The table below lists the formation energy and Young's modulus of 15 crystals that contain platinum, calculated with SevenNet-0 in SevenNet 0.13.0.

| crystal | structure | formation energy (eV/atom) | Young's modulus (GPa) |
|---|---|---|---|
| MnFe2NiPt2 | P4/mmm | 0.0517 | 186 |
| Fe2Ni2PdPt3 | Cmmm | -0.1398 | 167 |
| Fe2NiPt3 | P2/m | -0.1532 | 139 |
| PdPt3 | Cu3Au type | -0.0299 | 136 |
| Fe3Co4Pd4Pt | Pmm2 | 0.0008 | 132 |
| TaPt6Mo | P-6m2 | -0.5390 | 129 |
| Mn2FePt9 | P4/mmm | -0.2620 | 129 |
| FeNi2Pt12 | I4/m | -0.0305 | 124 |
| MnFeCo2Pt4 | Pmm2 | -0.1487 | 123 |
| Al2CoPtRu2 | P4mm | -0.4919 | 120 |
| ThPt3 | Cu3Au type | -1.0716 | 105 |
| FeNi3Pd3Pt | P-4m2 | -0.0339 | 87 |
| NaMgPt4 | P-6 | -0.3773 | 85 |
| PdPtSi2 | Pmn2_1 | -0.6235 | 81 |
| Ba2AuPtAs2 | P-6m2 | -0.9946 | 52 |

The formation energy was highest for MnFe2NiPt2 (0.0517 eV/atom) and lowest for ThPt3 (-1.0716 eV/atom). Crystals with a higher Young's modulus mostly had a higher formation energy as well, though not in every case. TaPt6Mo and FeNi3Pd3Pt went against the tendency. The Young's modulus was higher for TaPt6Mo (129 GPa) than for FeNi3Pd3Pt (87 GPa), while the formation energy of TaPt6Mo (-0.5390 eV/atom) was lower than that of FeNi3Pd3Pt (-0.0339 eV/atom). We saw the same kind of deviation for Fe2NiPt3 and FeNi2Pt12. Here Fe2NiPt3 showed the higher Young's modulus (139 GPa, compared with 124 GPa for FeNi2Pt12), but the formation energy computed for Fe2NiPt3, -0.1532 eV/atom, was lower than the -0.0305 eV/atom computed for FeNi2Pt12. The 8 crystals that contain iron had a mean formation energy of -0.0895 eV/atom, the others one of -0.5897 eV/atom.